The table below lists the band gap, effective electron mass and density of 7 crystals that contain zinc, all calculated with r2SCAN in VASP.

| crystal | band gap (eV) | electron mass (mₑ) | density (g/cm³) |
|---|---|---|---|
| Cu2ZnSnS4 (I-4) | 0.5 | 0.12 | 4.6 |
| ZnCd2HgS4 (Cm) | 1.2 | 0.13 | 5.4 |
| YZn2InSi2N6 (P1) | 2.3 | 0.28 | 5.4 |
| ZnO (zinc blende) | 1.1 | 0.18 | 5.7 |
| ZnSiN2 (R-3m) | 2.9 | 0.42 | 5.9 |
| ZnSnO3 (R32) | 1.8 | 0.22 | 6.7 |
| Hf2Zn2GeO8 (C2/m) | 3.3 | 0.40 | 7.4 |

With 3.3 eV, Hf2Zn2GeO8 shows the largest band gap of the set, whereas Cu2ZnSnS4, at 0.5 eV, shows the smallest band gap. A tendency can be seen for the effective electron mass to be larger in crystals whose band gap is larger. ZnCd2HgS4 and ZnO run against this tendency: the band gap of ZnCd2HgS4 is larger (1.2 eV against 1.1 eV), yet its effective electron mass is smaller (0.13 mₑ against 0.18 mₑ).